### Computed density of states near the Fermi level and Fermi velocity of some crystals that contain tungsten

Calculations with PBE in SIESTA 5.4.2 give the density of states near the Fermi level and Fermi velocity of the 9 crystals that contain tungsten collected in the table. The calculations use structures that had previously been relaxed with PBEsol. The mean atomic mass needs no calculation of this kind, since it follows from the formula alone.

```
crystal          mean atomic mass (u)  DOS within 0.2 eV of the Fermi level (states/eV per atom)  mean Fermi velocity (×10⁵ m/s)
TiW (Cmmm)                     115.85                                                        1.4                             4.2
TiAlWMo (F-43m)                 88.66                                                        1.0                             2.5
WMo3 (P4/mmm)                  117.92                                                        0.5                             4.8
WMo (Cmmm)                     139.90                                                        0.5                             7.8
TiWPC (R3m)                     68.67                                                        0.5                             3.9
VWN2 (Pmm2)                     65.70                                                        0.5                             4.0
WMoC (P3m1)                     97.27                                                        0.5                             6.6
NbW3 (P4/mmm)                  161.11                                                        0.4                             8.1
TaWC (P3m1)                    125.60                                                        0.3                             6.8
```

On the whole, the mean atomic mass is higher where the Fermi velocity is higher, though the tendency is not without exceptions. The tendency has exceptions. One is VWN2, which has a higher Fermi velocity than TiAlWMo (4.0 ×10⁵ m/s against 2.5 ×10⁵ m/s) but a mean atomic mass of 65.70 u, lower than the 88.66 u of TiAlWMo.